For 9 point defects in crystals that contain iridium, the density of states near the Fermi level and distance to the site's neighbours given below were calculated at the PBEsol level using the unnamed plane-wave code.

| crystal | crystal structure | defect | DOS within 0.4 eV of the Fermi level (states/eV per atom) | mean distance to neighbours (Å) |
|---|---|---|---|---|
| PtIr6 | Immm | 14.3% Co | 1.008 | 2.6896 |
| TaIrO4 | Pmn2_1 | 25% Sb | 0.282 | 2.2320 |
| V3Ir | Pm-3n | Ru-doped, cell of 32 atoms | 0.806 | 2.6367 |
| Ni3IrSi3Ge | Pm | Ga-doped, cell of 32 atoms | 0.290 | 2.5391 |
| LaGa2PtIr | Cmme | Sn-doped, cell of 30 atoms | 0.545 | 2.6063 |
| Al3Ir | P6_3/mmc | 25% Pt | 0.218 | 2.6844 |
| Al6Cu5Ir | Pmmm | Au-doped, cell of 24 atoms | 0.238 | 2.7979 |
| IrO2 | P4_2/mnm | F-doped, cell of 24 atoms | 0.453 | 2.0702 |
| TiIrO4 | Cmmm | 6.25% N | 0.361 | 1.9530 |

- Comparing density of states near the Fermi level with distance to the site's neighbours across the table reveals no clear trend.
- Averaged over the 3 crystals that contain oxygen, the distance to the site's neighbours is 2.0851 Å. For the remaining crystals the mean is 2.6590 Å.
- The largest distance to the site's neighbours in the table belongs to Au-doped Al6Cu5Ir (2.7979 Å). The smallest belongs to TiIrO4 with 6.25% N (1.9530 Å).